# Crystals of space group Pm: Poisson's ratio and formation energy

We calculated the Poisson's ratio and formation energy of 10 crystals of space group Pm. The method was rVV10. The calculations ran in the unnamed plane-wave code.

```
crystal,Poisson's ratio,formation energy (eV/atom)
Th2SeS5,0.3168,-1.641
ZrTiP2Cl2,0.2579,-1.152
ZrTiSe5S,0.2683,-0.943
Pb4TeSeS2,0.3083,-0.545
Sn4TeSeS2,0.2778,-0.472
Ge4Se3S,0.2692,-0.301
Ge4TeSeS2,0.2765,-0.273
Ge4Te2SeS,0.2960,-0.184
BiSb3Te6,0.2553,-0.146
AsP3Te6,0.2797,0.127
```

- The highest Poisson's ratio in the table belongs to Th2SeS5, at 0.3168. The lowest belongs to BiSb3Te6, at 0.2553.
- Compare the Poisson's ratio with the formation energy. No clear pattern appears.
- The mean Poisson's ratio is 0.2876 for the 7 crystals that contain sulfur. It is 0.2643 for the others.
- The series Ge4TeSeS2 0.2765, Sn4TeSeS2 0.2778, Pb4TeSeS2 0.3083 replaces one element by the next one down the group. Each step raises the Poisson's ratio.